So we have 7 tin vacancies. For each, the table shows the maximum shift of a host atom and outward shift of the neighbours, calculated with PET-OMat-S. The code was UPET.

```
crystal,crystal structure,defect,max. shift of a host atom (Å),mean outward shift of neighbours (Å)
KSn2Br5,I4/mcm,"Sn vacancy, cell of 31 atoms",1.1,0.1
Si2GeSn,R3m,"Sn vacancy, cell of 27 atoms",0.7,-0.6
Si3Ge7Sn2,P3m1,"Sn vacancy (next to 4 Ge), cell of 35 atoms",0.6,-0.5
Ge11Sn5,Pmm2,"Sn vacancy (site 1 of 3), cell of 31 atoms",0.5,-0.4
Si4SnC5,P3m1,"Sn vacancy, cell of 39 atoms",0.2,0.0
Sn3TeSe2,P-3m1,"Sn vacancy (next to 3 Se and 3 Te), cell of 23 atoms",0.2,0.1
TiNiSn,half-Heusler,"Sn vacancy, cell of 23 atoms",0.0,0.0
```

For the maximum shift of a host atom, the two ends are the Sn vacancy in KSn2Br5 at 1.1 Å and the Sn vacancy in TiNiSn at 0.0 Å. The outward shift of the neighbours doesn't tell you much about the maximum shift of a host atom here. They aren't related in any clear way.